### Crystals of space group Pmm2: calculated maximum atomic spin moment, volume per atom, Fermi velocity and degree of spin polarisation near the Fermi level

The maximum atomic spin moment, volume per atom, Fermi velocity and degree of spin polarisation near the Fermi level of 6 crystals of space group Pmm2 were calculated with PBE in Quantum ESPRESSO, and the results are collected in the following table. The calculations use PBE, which usually gives slightly larger volumes than measured and therefore slightly lower densities. We should add that calculations like these do not establish that all of the crystals can be made. Some of them exist only on paper.

| crystal | max. spin moment of an atom (μB) | volume per atom (Å³) | mean Fermi velocity (×10⁵ m/s) | degree of spin polarisation (%) |
|---|---|---|---|---|
| MnCoNiPd | 3.382 | 12.8 | 3.0 | 55.62 |
| ZrCrS2 | 2.438 | 16.1 | 2.5 | 35.73 |
| CoNiPt2 | 1.970 | 13.5 | 2.8 | 63.24 |
| Co2NiRh | 1.932 | 11.9 | 2.8 | 46.39 |
| CrWSiN | 0.297 | 11.9 | 2.7 | 21.62 |
| RuWCN | 0.284 | 10.2 | 3.4 | 0.77 |

The volume per atom and the maximum atomic spin moment tend to rise together: where the volume per atom is larger, the maximum atomic spin moment is usually larger too. One exception is ZrCrS2 compared with MnCoNiPd. Its volume per atom of 16.1 Å³ exceeds the 12.8 Å³ of MnCoNiPd, while its maximum atomic spin moment of 2.438 μB is smaller than the 3.382 μB of MnCoNiPd. The volume per atom ranges from 10.2 Å³ for RuWCN up to 16.1 Å³ for ZrCrS2.